**Table of mean nearest-neighbour distance and surface energy for films that contain silicon**

Calculations with PET-OMat-S in UPET 0.3.1 gave the mean nearest-neighbour distance and surface energy listed here for 9 films that contain silicon.

```
crystal,crystal structure,film,mean nearest-neighbour distance (Å),surface energy (J/m²)
Li2ZnSi3(11-20),P3m1,6.1 Å,2.4889,0.800
Si7C(010),Cm,9.1 Å,2.1107,1.167
Ti2SiGe3(100),C2,8.7 Å,2.5786,1.324
TiNbSi2Ge2(100),C2,6.4 Å,2.5888,1.631
TaSiGe(0001),P3_212,13.3 Å,2.6157,1.671
NiSi(001),Pnma,8.4 Å,2.2787,1.811
ScNiSi(010),Pnma,6.0 Å,2.4335,1.811
YRu2Si2(100),I4/mmm,4.1 Å,2.4872,2.130
Hf2TaSi2(100),P4/mbm,10.2 Å,2.5773,2.504
```

No clear relation between mean nearest-neighbour distance and surface energy showed up in this table.